## Calculated effective electron mass and mean nearest-neighbour distance across crystals that contain lanthanum

Calculations with PBE in GPAW supplied the effective electron mass and mean nearest-neighbour distance shown here for 17 crystals that contain lanthanum. Unlike the other columns, the mean atomic mass comes directly from the formula, not from calculation.

```
crystal,electron mass (mₑ),mean atomic mass (u),mean nearest-neighbour distance (Å)
LaScSi2O7 (C2),2.5,32.0,1.76
La2YScO6 (P3m1),1.3,50.8,2.26
KLaMgMoO6 (F-43m),1.0,39.4,2.11
LaNbO4 (Cmmm),0.8,49.3,2.06
RbSrLaMoO6 (F-43m),0.7,50.4,2.20
LaYAl2O6 (I-42m),0.7,37.8,2.02
La3ScCo4Te4 (P-43m),0.7,100.7,2.74
LaSc3Co4Te4 (P-43m),0.7,85.0,2.66
BaLaAlO4 (I4mm),0.6,52.5,2.15
LaTiBiO6 (P312),0.6,54.6,2.06
NaLaTeSe (R3m),0.6,92.1,3.12
LaLuMgO4 (I4mm),0.6,57.5,2.06
LaLu2YO6 (Pm),0.6,67.4,2.25
LaYAl2O6 (P4/mmm),0.5,37.8,2.03
Cs2NaLaF6 (Fm-3m),0.5,54.2,2.54
LaTaGe2O8 (I-4m2),0.4,49.4,1.87
KLaTaBiO6 (P4mm),0.4,66.4,2.18
```

Values of mean nearest-neighbour distance range from 1.76 Å for LaScSi2O7 up to 3.12 Å for NaLaTeSe. In general, a higher mean atomic mass goes with a larger mean nearest-neighbour distance in this table. LaLuMgO4 and RbSrLaMoO6 run against this tendency: LaLuMgO4 has the higher mean atomic mass of the two (57.5 u against 50.4 u), yet its mean nearest-neighbour distance is smaller (2.06 Å against 2.20 Å).